We calculated the maximum atomic spin moment, change in volume per atom and distance to the site's neighbours of 8 point defects in crystals that contain hafnium with PBE, using Quantum ESPRESSO 7.5, and list them in the table.

| crystal | crystal structure | defect | max. spin moment of an atom (μB) | change in volume (%) | mean distance to neighbours (Å) |
|---|---|---|---|---|---|
| Hf3Si3N8 | R3 | C-doped, cell of 28 atoms | 0.32 | -0.103 | 1.920 |
| HfTiGe2O8 | Cmmm | V-doped, cell of 24 atoms | 0.77 | 0.402 | 1.956 |
| HfTiO4 | Pmma | 12.5% N | 0.63 | 1.096 | 2.108 |
| HfWO5 | Pmma | Nb-doped, cell of 28 atoms | 0.10 | 1.364 | 1.982 |
| HfTi3O8 | P2/m | 6.25% F | 0.28 | 1.704 | 2.158 |
| HfNi5 | F-43m | Pt-doped, cell of 24 atoms | 0.21 | 2.252 | 2.457 |
| Zr3HfO8 | Pmm2 | Bi-doped, cell of 24 atoms | 0.14 | 3.306 | 2.218 |
| ZrHfGe2O8 | I-4 | Sb-doped, cell of 24 atoms | 0.13 | 3.954 | 2.027 |

Of the crystals in the table, V-doped HfTiGe2O8 has the largest maximum atomic spin moment, at 0.77 μB, while Nb-doped HfWO5 has the smallest, at 0.10 μB. The maximum atomic spin moment and the change in volume per atom largely run against each other: a larger maximum atomic spin moment usually comes with a smaller change in volume per atom. One exception is Pt-doped HfNi5, which has a larger maximum atomic spin moment than Nb-doped HfWO5 (0.21 μB against 0.10 μB) but a larger change in volume per atom (2.252 % against 1.364 %).